### Density and mean nearest-neighbour distance for a set of crystals that contain tungsten

Here we consider 15 crystals that contain tungsten and report their density and mean nearest-neighbour distance, which were calculated at the rVV10 level with VASP. The mean atomic mass is not a result of the calculations but follows directly from the chemical formula.

<table>
<tr><th>crystal</th><th>structure</th><th>density (g/cm³)</th><th>mean atomic mass (u)</th><th>mean nearest-neighbour distance (Å)</th></tr>
<tr><td>WMoO6</td><td>Pm</td><td>6.1</td><td>47</td><td>1.799</td></tr>
<tr><td>V3WTe4S4</td><td>P3m1</td><td>6.2</td><td>81</td><td>2.580</td></tr>
<tr><td>Zr3WTe8</td><td>P-6m2</td><td>6.7</td><td>123</td><td>2.911</td></tr>
<tr><td>ZrWTe2S2</td><td>P3m1</td><td>6.7</td><td>99</td><td>2.639</td></tr>
<tr><td>VWTe2S2</td><td>P3m1</td><td>6.9</td><td>92</td><td>2.533</td></tr>
<tr><td>VW3Se2S6</td><td>P3m1</td><td>6.9</td><td>79</td><td>2.450</td></tr>
<tr><td>WMo2Te2Se2S2</td><td>P3m1</td><td>7.0</td><td>95</td><td>2.599</td></tr>
<tr><td>NbWTe2S2</td><td>P3m1</td><td>7.1</td><td>99</td><td>2.590</td></tr>
<tr><td>WS2</td><td>Pnma</td><td>7.2</td><td>83</td><td>2.447</td></tr>
<tr><td>Hf3WTe4S4</td><td>P3m1</td><td>7.5</td><td>113</td><td>2.729</td></tr>
<tr><td>ReW3TeS7</td><td>P3m1</td><td>7.8</td><td>91</td><td>2.470</td></tr>
<tr><td>WSe2</td><td>Pnma</td><td>8.5</td><td>114</td><td>2.592</td></tr>
<tr><td>WTe2</td><td>Pnma</td><td>8.9</td><td>146</td><td>2.797</td></tr>
<tr><td>W4Te5Se3</td><td>Cm</td><td>8.9</td><td>134</td><td>2.661</td></tr>
<tr><td>W2Te3Se</td><td>P-6m2</td><td>9.0</td><td>138</td><td>2.728</td></tr>
</table>

On the whole, the mean atomic mass is higher where the mean nearest-neighbour distance is larger, although the trend is not strict. Not every pair follows this pattern. Although V3WTe4S4 has a larger mean nearest-neighbour distance than ReW3TeS7, 2.580 Å versus 2.470 Å, its mean atomic mass of 81 u is lower than that of ReW3TeS7, which is 91 u. In the sequence WS2 2.447 Å, WSe2 2.592 Å, WTe2 2.797 Å, where only one element changes down a group, each step brings an increase in mean nearest-neighbour distance. Among these crystals, Zr3WTe8 has the largest mean nearest-neighbour distance, at 2.911 Å, while WMoO6 has the smallest, at 1.799 Å.